### Computed bulk modulus, longitudinal speed of sound and minimum direct gap of selected crystals that contain oxygen

This entry collects calculated values of the bulk modulus, longitudinal speed of sound and minimum direct gap for 12 crystals that contain oxygen. All calculations were carried out in SIESTA at the vdW-DF-cx level.

| crystal | structure | bulk modulus (GPa) | longitudinal speed of sound (km/s) | minimum direct gap (eV) |
|---|---|---|---|---|
| TiO2 | rutile | 223.95 | 9.173 | 1.83 |
| TiO2 | I4_1/amd | 182.29 | 8.180 | 2.43 |
| ZrO2 | P4_2/nmc | 202.48 | 7.197 | 4.01 |
| CuScO2 | R-3m | 144.89 | 6.696 | 2.34 |
| LiNbO3 | R3c | 115.63 | 6.534 | 3.38 |
| KLaSn2O6 | P4/mmm | 148.04 | 6.519 | 1.32 |
| Li2TaSbO6 | R3 | 132.95 | 6.412 | 2.97 |
| ZnO | zinc blende | 169.20 | 6.356 | 0.81 |
| ZnO | P4_2/mnm | 139.81 | 5.970 | 0.96 |
| ZnO | wurtzite | 147.09 | 5.886 | 0.92 |
| TiPbSO2 | P4/mmm | 130.96 | 5.671 | 0.26 |
| Ba2CuO2F | R-3m | 46.51 | 3.567 | 2.39 |

A tendency can be seen for the longitudinal speed of sound to be higher in those crystals whose bulk modulus is higher. An exception is ZnO (wurtzite) compared with LiNbO3: its bulk modulus is higher, 147.09 GPa against 115.63 GPa, yet its longitudinal speed of sound, 5.886 km/s, is lower than the 6.534 km/s of LiNbO3. ZnO (zinc blende) and CuScO2 likewise depart from the tendency: ZnO (zinc blende) has the higher bulk modulus (169.20 GPa against 144.89 GPa), but its longitudinal speed of sound of 6.356 km/s is lower than that of CuScO2, which is 6.696 km/s. At the upper end of the longitudinal speed of sound values stands TiO2 (rutile), with 9.173 km/s. At the lower end stands Ba2CuO2F, with 3.567 km/s.